The band gaps of the 7 crystals of space group R3 in the following table are calculated values, obtained with r2SCAN+D3(BJ) as implemented in GPAW 26.7.0. The calculations start from structures that had already been relaxed with PBE. The mean atomic mass listed in the table is not a result of the calculations but follows directly from the chemical formula.

| crystal | mean atomic mass (u) | band gap (eV) |
|---|---|---|
| AlIn3O6 | 47 | 2.163 |
| CsKSnH6O6 | 26 | 4.043 |
| AlGa3O6 | 33 | 3.686 |
| CaCdSn2O6 | 49 | 2.315 |
| Al3GaO6 | 25 | 5.311 |
| AlGaIn2O6 | 42 | 2.559 |
| AlGa2InO6 | 38 | 3.036 |

Among the entries, Al3GaO6 has the largest band gap at 5.311 eV, while AlIn3O6 has the smallest, at 2.163 eV. The mean atomic mass and the band gap tend to move in opposite directions: where the mean atomic mass is higher, the band gap is mostly smaller. CaCdSn2O6 and AlIn3O6 go against this: CaCdSn2O6 has the higher mean atomic mass of the two (49 u against 47 u), yet its band gap is larger (2.315 eV against 2.163 eV). A mean band gap of 2.586 eV is found for the 3 crystals that contain indium, against 3.839 eV for all other entries.